## Results for films with (010) faces: calculated electron affinity and mean nearest-neighbour distance

The 18 films with (010) faces considered here were each calculated with PBE, using the unnamed plane-wave code, and their electron affinity and mean nearest-neighbour distance are collected in the table.

| crystal | crystal structure | film | electron affinity (eV) | mean nearest-neighbour distance (Å) |
|---|---|---|---|---|
| SnSiO4(010) | Cmmm | 13.0 Å | 5.855 | 1.8631 |
| Ga2SiGeO7(010) | Cm | 12.2 Å | 5.280 | 1.7415 |
| BaAu2PbO4(010) | C2/m | 7.6 Å | 4.609 | 2.0903 |
| Ag4GeCS6(010) | Cm | 5.9 Å | 4.597 | 2.1334 |
| LiSbSe2(010) | P2_1/m | 11.5 Å | 4.444 | 2.6174 |
| AlGa4InN6(010) | Cm | 9.8 Å | 4.408 | 1.9201 |
| AlGa2P3(010) | – | 12 Å, P at the surface | 4.306 | 2.3607 |
| Cd5Se2S3(010) | Cm | 6.4 Å | 4.173 | 2.5335 |
| MgGeP2(010) | Pna2_1 | 8.2 Å | 4.107 | 2.3497 |
| GaInAsP(010) | Cm | 10.3 Å | 4.033 | 2.4564 |
| GaIn2Sb2As(010) | Cm | 9.0 Å | 3.900 | 2.6190 |
| Ga4SbAs2P(010) | Cm | 8.2 Å | 3.889 | 2.4464 |
| Al6SbAs3P2(010) | Cm | 18.2 Å | 3.822 | 2.4249 |
| Ge2Sb2Te5(010) | Cm | 6.1 Å | 3.784 | 2.7670 |
| Si2N2O(010) | Cmc2_1 | 5.5 Å | 3.748 | 1.6402 |
| Ca2PbO4(010) | Pbam | 19.8 Å | 3.588 | 2.2356 |
| YInB2N4(010) | Cm | 7.2 Å | 3.144 | 1.6597 |
| Lu2YN3(010) | Immm | 7.2 Å | 2.924 | 2.3340 |

- No clear relation between mean nearest-neighbour distance and electron affinity is apparent in this table.
- A comparison of MgGeP2(010) and Lu2YN3(010) shows that a nearly equal mean nearest-neighbour distance (2.3497 Å, 2.3340 Å) can go with a clearly different electron affinity (4.107 eV, 2.924 eV).
- With an electron affinity of 5.855 eV, SnSiO4(010) stands at the top of the set. Lu2YN3(010) stands at the bottom, with 2.924 eV.